### Computed net spin moments per atom across crystals that contain hafnium

For 11 crystals that contain hafnium, the net spin moments per atom were calculated in VASP at the PBE level and are listed below. Prior to the calculations, each structure was relaxed with PBEsol. No calculation is behind the mean atomic mass. It is fixed by the formula.

\begin{tabular}{lrr}
\hline
crystal & mean atomic mass (u) & net moment per atom (μB) \\
\hline
Hf2Cr3N5 (I4/mmm) & 58.30 & 0.77 \\
Hf2MnAs2 (Cm) & 112.35 & 0.44 \\
HfVSe4 (R-3m) & 90.89 & 0.33 \\
HfVSe4 (Pc) & 90.89 & 0.17 \\
HfVO4 (P-42\_1m) & 48.90 & 0.17 \\
HfVO4 (P-4m2) & 48.90 & 0.17 \\
HfTiNbVO8 (Pmmm) & 41.52 & 0.15 \\
Hf2CoNi2PtSi4 (Cm) & 84.07 & 0.07 \\
ZrHfAl2Fe2 (P-62m) & 72.56 & 0.00 \\
La2HfNiO6 (P4/mmm) & 61.10 & 0.00 \\
HfCoPt6 (P4/mmm) & 175.99 & 0.00 \\
\hline
\end{tabular}

Across these crystals, mean atomic mass shows no clear dependence on net spin moment per atom.